I ran LDA calculations in CP2K 2026.2 for 8 point defects in crystals that contain oxygen, and the table collects their maximum atomic spin moment and gap between filled and empty levels.

| crystal | crystal structure | defect | max. spin moment of an atom (μB) | gap between filled and empty levels (eV) |
|---|---|---|---|---|
| GeO2 | Pbcn | N-doped, cell of 24 atoms | 0.839 | 1.005 |
| SiGeN2O | Cm | N vacancy (next to 2 Ge and 1 Si), cell of 29 atoms | 0.308 | 0.300 |
| Y2O3 | R-3c | As-doped, cell of 30 atoms | 0.759 | 0.261 |
| Al4CO4 | Cmc2_1 | 12.5% Pb | 0.451 | 0.190 |
| ScZnAlO4 | Imma | Zn-on-Sc antisite, cell of 28 atoms | 0.136 | 0.000 |
| AlGaIn2O6 | P-6m2 | Zn-doped, cell of 40 atoms | 0.145 | 0.000 |
| MgZn2O3 | Cm | Mg vacancy (site 1 of 2), cell of 23 atoms | 0.386 | 0.000 |
| PbO2 | Pa-3 | Ga-doped, cell of 24 atoms | 0.135 | 0.000 |

On the whole, gap between filled and empty levels rises with maximum atomic spin moment in this table, with some exceptions. Al4CO4 with 12.5% Pb does not fit the trend. Compared with the N vacancy in SiGeN2O, its maximum atomic spin moment is larger (0.451 μB against 0.308 μB), while its gap between filled and empty levels is smaller (0.190 eV against 0.300 eV).